# Overview of the calculated change in volume per atom and distance to the site's neighbours of point defects in crystals that contain indium

Listed below are the change in volume per atom and distance to the site's neighbours of 6 point defects in crystals that contain indium, as calculated with HSE12 using the unnamed plane-wave code.

| crystal | crystal structure | defect | change in volume (%) | mean distance to neighbours (Å) |
|---|---|---|---|---|
| InN | wurtzite | Cr-doped, cell of 48 atoms | −0.993 | 1.8973 |
| In2Au | antifluorite | Hg-doped, cell of 24 atoms | 0.320 | 2.8931 |
| InSb | Cmcm | Hf-doped, cell of 24 atoms | −1.942 | 3.1364 |
| InP | zinc blende | Y-doped, cell of 32 atoms | 1.412 | 2.6892 |
| InPt7 | Fm-3m | Sn-doped, cell of 32 atoms | 0.138 | 2.8007 |
| InAs | zinc blende | P-doped, cell of 32 atoms | −0.485 | 2.5358 |

When the crystals are compared by change in volume per atom, no consistent trend in the distance to the site's neighbours is observed.